**Crystals of the NiAs type: Poisson's ratio and lattice parameter c**

This table gives calculated Poisson's ratio and lattice parameter c for 9 crystals of the NiAs type. All values come from PBEsol calculations that we run in the unnamed plane-wave code.

| crystal | Poisson's ratio | c (Å) |
|---|---|---|
| PdSi | 0.41 | 5.331 |
| AlAg | 0.37 | 8.779 |
| InI | 0.36 | 8.493 |
| NiGe | 0.35 | 4.863 |
| IrPb | 0.35 | 5.601 |
| MoC | 0.24 | 5.681 |
| MoP | 0.23 | 6.398 |
| AlI | 0.23 | 8.576 |
| SiC | 0.22 | 4.740 |

For this set of crystals, knowing the lattice parameter c tells us little about the Poisson's ratio. The largest lattice parameter c we find is that of AlAg, 8.779 Å, and the smallest lattice parameter c is that of SiC, 4.740 Å.